**Results for crystals that contain tin: volume per atom, density of states near the Fermi level and density**

We calculated the volume per atom, density of states near the Fermi level and density of 11 crystals that contain tin with LDA, using VASP, and collect the values below. Unlike the other columns, the mean atomic mass comes from the formula and not from the calculations.

```json
[
  {"crystal": "NiAu2Sn", "structure": "F-43m", "volume per atom (Å³)": 16.12, "DOS within 0.2 eV of the Fermi level (states/eV per atom)": 0.51, "density (g/cm³)": 14.709, "mean atomic mass (u)": 142.84},
  {"crystal": "CuAgPdSn", "structure": "F-43m", "volume per atom (Å³)": 15.45, "DOS within 0.2 eV of the Fermi level (states/eV per atom)": 0.31, "density (g/cm³)": 10.654, "mean atomic mass (u)": 99.14},
  {"crystal": "AuSn2", "structure": "fluorite", "volume per atom (Å³)": 24.25, "DOS within 0.2 eV of the Fermi level (states/eV per atom)": 0.53, "density (g/cm³)": 9.915, "mean atomic mass (u)": 144.80},
  {"crystal": "Cu2PdSn", "structure": "P-6m2", "volume per atom (Å³)": 15.93, "DOS within 0.2 eV of the Fermi level (states/eV per atom)": 0.45, "density (g/cm³)": 9.179, "mean atomic mass (u)": 88.06},
  {"crystal": "Pt3SnS4", "structure": "Pmmm", "volume per atom (Å³)": 19.75, "DOS within 0.2 eV of the Fermi level (states/eV per atom)": 0.19, "density (g/cm³)": 8.748, "mean atomic mass (u)": 104.02},
  {"crystal": "LiPdSn2", "structure": "Heusler", "volume per atom (Å³)": 18.08, "DOS within 0.2 eV of the Fermi level (states/eV per atom)": 0.44, "density (g/cm³)": 8.054, "mean atomic mass (u)": 87.69},
  {"crystal": "TiSn2Se6", "structure": "R-3", "volume per atom (Å³)": 23.09, "DOS within 0.2 eV of the Fermi level (states/eV per atom)": 0.49, "density (g/cm³)": 6.066, "mean atomic mass (u)": 84.35},
  {"crystal": "Ge7Sn", "structure": "R3", "volume per atom (Å³)": 21.47, "DOS within 0.2 eV of the Fermi level (states/eV per atom)": 0.24, "density (g/cm³)": 6.063, "mean atomic mass (u)": 78.39},
  {"crystal": "Ca2Sn2Te3Se3", "structure": "Cm", "volume per atom (Å³)": 28.66, "DOS within 0.2 eV of the Fermi level (states/eV per atom)": 0.20, "density (g/cm³)": 5.431, "mean atomic mass (u)": 93.73},
  {"crystal": "AgSnF6", "structure": "P-1", "volume per atom (Å³)": 13.36, "DOS within 0.2 eV of the Fermi level (states/eV per atom)": 0.63, "density (g/cm³)": 5.293, "mean atomic mass (u)": 42.57},
  {"crystal": "Sc4CdSnC2", "structure": "P-6m2", "volume per atom (Å³)": 17.35, "DOS within 0.2 eV of the Fermi level (states/eV per atom)": 0.70, "density (g/cm³)": 5.204, "mean atomic mass (u)": 54.37}
]
```

Of all entries, NiAu2Sn has the highest density, 14.709 g/cm³, and Sc4CdSnC2 the lowest, 5.204 g/cm³. As the mean atomic mass grows, the density tends to grow with it, though not in every case. Ca2Sn2Te3Se3 and LiPdSn2 go against this tendency. Ca2Sn2Te3Se3 has the higher mean atomic mass (93.73 u against 87.69 u), yet its density, 5.431 g/cm³, is lower than that of LiPdSn2, 8.054 g/cm³. The lower density of Ca2Sn2Te3Se3 relative to LiPdSn2 comes from the room its atoms take up, 28.66 Å³ per atom versus 18.08 Å³, and this outweighs their higher mass. NiAu2Sn and AuSn2 nearly match in mean atomic mass (142.84 u and 144.80 u). In density they are clearly apart, with 14.709 g/cm³ for NiAu2Sn and 9.915 g/cm³ for AuSn2.